Values of mean nearest-neighbour distance, density and density of states near the Fermi level were computed with r2SCAN in GPAW for 7 crystals that contain lead. They are listed below.

| crystal | structure | mean nearest-neighbour distance (Å) | density (g/cm³) | DOS within 0.2 eV of the Fermi level (states/eV per atom) |
|---|---|---|---|---|
| Cs2PbClF6 | Fm-3m | 2.4160 | 4.5 | 0.96 |
| OsPbAsP | P3m1 | 2.4174 | 8.5 | 0.62 |
| PtPb | NiAs type | 2.8060 | 15.0 | 0.46 |
| Li2AgPb | F-43m | 2.8993 | 7.3 | 0.26 |
| Li2CdPb | F-43m | 2.9932 | 6.7 | 0.11 |
| Pb2TeS | Fmmm | 3.0771 | 8.2 | 0.16 |
| BaAlPb | P-6m2 | 3.0850 | 6.1 | 0.49 |

PtPb has the highest density (15.0 g/cm³) and Cs2PbClF6 the lowest (4.5 g/cm³). The values show no clear connection between density and density of states near the Fermi level.